### Calculated formation energy and Drude plasma energy of crystals of two elements

For 8 crystals of two elements, the formation energy and Drude plasma energy were calculated with optB88-vdW, using VASP. The results are given in the table below.

| crystal | structure | formation energy (eV/atom) | Drude plasma energy (eV) |
|---|---|---|---|
| TiMo | CsCl type | -0.0680 | 8.42 |
| ZrMo | CsCl type | 0.0379 | 8.38 |
| NbMo | CsCl type | -0.1324 | 8.32 |
| NbIr | P4/mmm | -0.5716 | 7.75 |
| WMo | CsCl type | -0.0139 | 7.50 |
| Cu2Ir | CdI2 type | 0.0590 | 6.59 |
| Cu2Rh | CdI2 type | 0.0385 | 6.57 |
| TiC | rock salt | -0.9759 | 3.51 |

The formation energy is highest for Cu2Ir, at 0.0590 eV/atom, and lowest for TiC, at -0.9759 eV/atom. Within this table, the formation energy and the Drude plasma energy appear to be unrelated. Separating the 4 crystals that contain molybdenum from the rest gives a mean formation energy of -0.0441 eV/atom for the former and -0.3625 eV/atom for the latter.